# Calculated Poisson's ratio, elastic constant C13 and mean nearest-neighbour distance of crystals that contain copper

For 6 crystals that contain copper, the Poisson's ratio, elastic constant C13 and mean nearest-neighbour distance were calculated with r2SCAN. The program used was VASP. The table below shows the results.

| crystal | Poisson's ratio | C13 (GPa) | mean nearest-neighbour distance (Å) |
|---|---|---|---|
| Cu2HgI4 (I-42m) | 0.31 | 16 | 2.647 |
| AlCuTe2 (I-42d) | 0.29 | 44 | 2.597 |
| Cu2HgBr4 (I-42m) | 0.35 | 16 | 2.479 |
| Mg2ScCuS4 (I-42m) | 0.37 | 60 | 2.381 |
| Cu2HgCl4 (I-42m) | 0.43 | 17 | 2.346 |
| CuAgBi2O4 (P-6m2) | 0.41 | 92 | 2.049 |

The highest Poisson's ratio in the table belongs to Cu2HgCl4 (0.43), and the lowest to AlCuTe2 (0.29). Crystals with a larger mean nearest-neighbour distance mostly have a lower Poisson's ratio. This is a tendency, not a strict rule.

Compare Cu2HgI4 and AlCuTe2. Cu2HgI4 has the larger mean nearest-neighbour distance, 2.647 Å against 2.597 Å. Its Poisson's ratio, however, is higher: 0.31 against 0.29. The series Cu2HgCl4 0.43, Cu2HgBr4 0.35, Cu2HgI4 0.31 differs in one element only, which moves down a group of the periodic table. Along the series the Poisson's ratio decreases at every step.